The table below lists the bulk modulus, shear modulus and formation energy of 18 crystals of space group P1, calculated with PET-OMat-S in UPET 0.3.1.

\begin{tabular}{lrrr}
\hline
crystal & bulk modulus (GPa) & shear modulus (GPa) & formation energy (eV/atom) \\
\hline
TlAgTeS & 37.19 & 13 & -0.13 \\
Zn4Hg5Te6S3 & 40.61 & 17 & -0.29 \\
Zn2HgTe3 & 37.35 & 18 & -0.24 \\
MgZnCd2Se4 & 46.36 & 18 & -0.79 \\
AlGaIn3Sb5 & 39.49 & 21 & -0.12 \\
ZnCu2SnTe3S & 49.69 & 22 & -0.27 \\
In4As2PN & 59.08 & 28 & -0.06 \\
AlGa4In7As12 & 52.05 & 29 & -0.27 \\
La2AuPt3Si3Sn & 110.73 & 31 & -0.88 \\
In5AsP3N & 61.55 & 32 & -0.11 \\
Ga4In2As3P3 & 61.04 & 36 & -0.31 \\
Al7Sb3AsP3 & 64.14 & 37 & -0.37 \\
Al3Ga3AsP5 & 75.70 & 47 & -0.50 \\
YZn2InSi2N6 & 153.94 & 76 & -0.79 \\
Mg4HfSi2SnN8 & 140.41 & 77 & -1.04 \\
YSc2GaN4 & 141.34 & 99 & -1.37 \\
Sc2Al2GaInN6 & 185.60 & 101 & -0.93 \\
MgZn3Si2Ge2N8 & 171.24 & 102 & -0.64 \\
\hline
\end{tabular}

As a rule, where the shear modulus was higher, the bulk modulus was higher too. The trend did not hold for Ga4In2As3P3 compared with La2AuPt3Si3Sn. Although Ga4In2As3P3 had the higher shear modulus (36 GPa versus 31 GPa), its bulk modulus (61.04 GPa) was lower than that of La2AuPt3Si3Sn (110.73 GPa). The upper end of the shear modulus range was 102 GPa, for MgZn3Si2Ge2N8. The lower end was 13 GPa, for TlAgTeS. The mean shear modulus was 74 GPa among the 7 crystals that contain nitrogen and 26 GPa among the rest.